### Computed shear modulus, longitudinal speed of sound and lattice parameter a for crystals with the zinc-blende structure

We calculated the shear modulus, longitudinal speed of sound and lattice parameter a of 16 crystals with the zinc-blende structure with r2SCAN+D3(BJ) in VASP, and the results are listed below.

| crystal | shear modulus (GPa) | longitudinal speed of sound (km/s) | a (Å) |
|---|---|---|---|
| AlSb | 32.6 | 4.9 | 6.1541 |
| GaP | 59.2 | 6.4 | 5.4282 |
| InSb | 22.9 | 3.7 | 6.5216 |
| CdSe | 14.8 | 3.6 | 6.1057 |
| GaSb | 32.3 | 4.2 | 6.1030 |
| AlP | 52.2 | 8.3 | 5.4499 |
| SiC | 206.8 | 12.5 | 4.3411 |
| BSb | 92.4 | 6.1 | 5.2339 |
| SnC | 92.4 | 6.3 | 5.0432 |
| CdTe | 13.9 | 3.3 | 6.5223 |
| BP | 178.6 | 11.7 | 4.5134 |
| BAs | 139.6 | 7.9 | 4.7667 |
| InP | 34.9 | 5.0 | 5.8773 |
| InAs | 29.0 | 4.2 | 6.0795 |
| AlAs | 45.5 | 6.1 | 5.6517 |
| GaAs | 47.4 | 5.1 | 5.6406 |

The longitudinal speed of sound ranges from 3.3 km/s for CdTe up to 12.5 km/s for SiC. If you sort the crystals by longitudinal speed of sound, the shear modulus generally climbs along with it, if not at every single step.

Not every crystal fits, though. AlP has a higher longitudinal speed of sound than BSb (8.3 km/s against 6.1 km/s), yet a lower shear modulus (52.2 GPa against 92.4 GPa). The 3 crystals that contain boron have a mean longitudinal speed of sound of 8.6 km/s. The others average 5.7 km/s. GaP 6.4 km/s, GaAs 5.1 km/s, GaSb 4.2 km/s: along this series, where one element moves down its group, the longitudinal speed of sound falls at every step.